## Crystals that contain molybdenum: volume per atom and density

Calculations with AM05, performed in SIESTA 5.4.2, provide the volume per atom and density of the 10 crystals that contain molybdenum gathered in the following table. Unlike the other columns, the mean atomic mass is fixed by the formula and needs no calculation.

| crystal | structure | mean atomic mass (u) | volume per atom (Å³) | density (g/cm³) |
|---|---|---|---|---|
| W5Mo3 | P2 | 150.9 | 15.577 | 16.1 |
| PtMo3 | Pm-3n | 120.7 | 15.194 | 13.2 |
| AgMo | Cmmm | 101.9 | 15.847 | 10.7 |
| NbWMo2Ge8 | Pmmm | 87.5 | 15.202 | 9.6 |
| Co5Mo3 | R32 | 72.8 | 12.009 | 10.1 |
| TiCo4Mo | F-43m | 63.3 | 11.600 | 9.1 |
| NbMoSiC | Pmm2 | 57.2 | 12.915 | 7.4 |
| BaMoO3 | cubic perovskite | 56.3 | 13.025 | 7.2 |
| TiNbWMoO8 | Pm | 45.7 | 11.055 | 6.9 |
| TiMoN2 | P6_3/mmc | 43.0 | 9.628 | 7.4 |

A larger volume per atom generally goes along with a higher mean atomic mass in this set. Not every pair follows this pattern. Although BaMoO3 has a larger volume per atom than Co5Mo3, 13.025 Å³ versus 12.009 Å³, its mean atomic mass of 56.3 u is lower than that of Co5Mo3, which is 72.8 u.

Of all entries, AgMo shows the largest volume per atom and TiMoN2 the smallest. Averaged over the 3 crystals that contain titanium, the volume per atom is 10.761 Å³, while the remaining crystals average 14.253 Å³.